# Density and lattice parameter a of crystals with the cubic Laves structure

I run PBE calculations in VASP for 15 crystals with the cubic Laves structure, and the table shows the resulting density and lattice parameter a. No calculation goes into the mean atomic mass. The formula fixes it.

| crystal | density (g/cm³) | mean atomic mass (u) | a (Å) |
|---|---|---|---|
| Rb2Na | 1.39 | 65 | 12.30 |
| MgTl2 | 7.74 | 144 | 9.06 |
| CsSe2 | 5.48 | 97 | 8.90 |
| Zr2Nb | 7.08 | 92 | 8.02 |
| Ga2Cd | 6.54 | 84 | 8.00 |
| Ta2Sn | 12.86 | 160 | 7.92 |
| Ti2Cl | 3.72 | 44 | 7.77 |
| Li2Cd | 3.92 | 42 | 7.54 |
| TmP2 | 7.20 | 77 | 7.53 |
| NiRu2 | 9.96 | 87 | 7.03 |
| B2Te | 6.04 | 50 | 6.90 |
| SrB2 | 4.46 | 36 | 6.88 |
| SnO2 | 6.47 | 50 | 6.76 |
| B2As | 5.15 | 32 | 6.29 |
| MoH2 | 6.77 | 33 | 5.77 |

On the whole, the mean atomic mass rises with the lattice parameter a: where the lattice parameter a is larger, the mean atomic mass tends to be higher too. Against this tendency, Rb2Na has a larger lattice parameter a than Ta2Sn (12.30 Å against 7.92 Å) and yet a lower mean atomic mass (65 u against 160 u). I find the same kind of exception when I compare Ti2Cl with NiRu2. With 7.77 Å against 7.03 Å, Ti2Cl has the larger lattice parameter a, and still its mean atomic mass is lower: 44 u, where NiRu2 gives 87 u.